### Volume per atom, formation energy and density across crystals that contain nitrogen

This page collects the calculated volume per atom, formation energy and density of 13 crystals that contain nitrogen, obtained with PBEsol in VASP 6.6.1. The mean atomic mass is not a calculated result but follows from the formula.

| crystal | structure | volume per atom (Å³) | formation energy (eV/atom) | mean atomic mass (u) | density (g/cm³) |
|---|---|---|---|---|---|
| Y2Sc2AlInN6 | P2/m | 12.117 | -1.373 | 41.13 | 5.6 |
| YZr3HfAlN2 | P3m1 | 17.413 | -1.058 | 74.51 | 7.1 |
| Cu2IN | C2 | 19.307 | 0.285 | 67.00 | 5.8 |
| Ta2Nb2CN3 | Cmmm | 10.656 | -1.056 | 75.22 | 11.7 |
| YScAl3N5 | Imm2 | 10.306 | -1.392 | 28.48 | 4.6 |
| CuRh2N2Cl2 | R3m | 13.686 | 0.084 | 52.61 | 6.4 |
| Al5GaN6 | P-6m2 | 10.009 | -1.243 | 24.06 | 4.0 |
| Sr2HfMoN4 | C2/m | 13.097 | -1.103 | 63.21 | 8.0 |
| In2B3As4N | R3m | 15.869 | 0.172 | 57.58 | 6.0 |
| YSc2Ga2N5 | I4mm | 11.448 | -1.155 | 38.83 | 5.6 |
| AlGaPN | Pmn2_1 | 15.147 | -0.474 | 35.42 | 3.9 |
| ScAlN2 | R-3m | 9.757 | -1.667 | 24.99 | 4.3 |
| Hf2Ti2CN | P2 | 14.187 | -1.024 | 79.79 | 9.3 |

In most cases, a crystal with a higher mean atomic mass also has a higher density. Cu2IN and CuRh2N2Cl2 are an exception. With 67.00 u against 52.61 u, Cu2IN has the higher mean atomic mass, yet its density of 5.8 g/cm³ is lower than the 6.4 g/cm³ of CuRh2N2Cl2. More room per atom (19.307 Å³ for Cu2IN, 13.686 Å³ for CuRh2N2Cl2) explains why Cu2IN is less dense than CuRh2N2Cl2 even though its atoms are heavier on average. Ta2Nb2CN3 tops the table in density with 11.7 g/cm³, while AlGaPN is at the bottom with 3.9 g/cm³.